Crystals of space group P-4m2 and their degree of spin polarisation near the Fermi level and net spin moment per atom

For 13 crystals of space group P-4m2, we calculated the degree of spin polarisation near the Fermi level and net spin moment per atom with LDA, running FLEUR MaX-R8.1. Here is what came out. The crystal structures were relaxed beforehand with PBEsol. We did not calculate the mean atomic mass. It is simply worked out from the formula.

| crystal | degree of spin polarisation (%) | mean atomic mass (u) | net moment per atom (μB) |
|---|---|---|---|
| MnFe3CoPd3 | 48.5 | 75 | 1.777 |
| NbVO4 | 82.2 | 35 | 0.325 |
| FeCo3Cu3Mo | 39.2 | 65 | 0.508 |
| Li2CrSe2 | 99.6 | 45 | 0.800 |
| Ti2MnAl2FePt2 | 32.2 | 81 | 0.113 |
| VAlN2 | 38.5 | 26 | 0.302 |
| MnCoNi3Pd3 | 66.2 | 76 | 1.043 |
| MnCoCu3Pd3 | 70.1 | 78 | 0.801 |
| MnFeCo3Ni3 | 15.5 | 58 | 1.236 |
| CeIn3Hg2Rh | 51.0 | 141 | 0.092 |
| AlRuN2 | 45.9 | 39 | 0.123 |
| Mn3Ga2Co3 | 24.3 | 60 | 1.200 |
| Li2CoSe2 | 35.1 | 46 | 0.453 |

As far as this table goes, the degree of spin polarisation near the Fermi level and the net spin moment per atom look unrelated. The mean net spin moment per atom is 1.003 μB among the 7 crystals that contain cobalt and 0.292 μB among those that don't. The net spin moment per atom ranges from 0.092 μB for CeIn3Hg2Rh up to 1.777 μB for MnFe3CoPd3.